Table of volume per atom and maximum atomic spin moment across crystals of space group R3

For 8 crystals of space group R3 we calculated the volume per atom and maximum atomic spin moment with PBE, using Quantum ESPRESSO. The results are collected in the table below.

```
crystal    volume per atom (Å³)  max. spin moment of an atom (μB)
TiAl3O6                    9.27                             0.687
FeNi2SbO6                 10.45                             1.488
FeNi2PO6                   9.15                             1.439
TiFe2BiO6                 11.79                             3.414
FeNi2AsO6                  9.79                             1.454
Sc2MnBiO6                 12.60                             3.358
Fe2RuBiO6                 11.86                             3.430
Sc2FeNiO6                 10.73                             2.978
```

In most rows, a larger volume per atom is paired with a larger maximum atomic spin moment. Treat this as a tendency, not a rule. A counterexample: TiAl3O6 (volume per atom 9.27 Å³, maximum atomic spin moment 0.687 μB) and FeNi2PO6 (volume per atom 9.15 Å³, maximum atomic spin moment 1.439 μB). The volume per atom of TiAl3O6 is larger, yet its maximum atomic spin moment is smaller.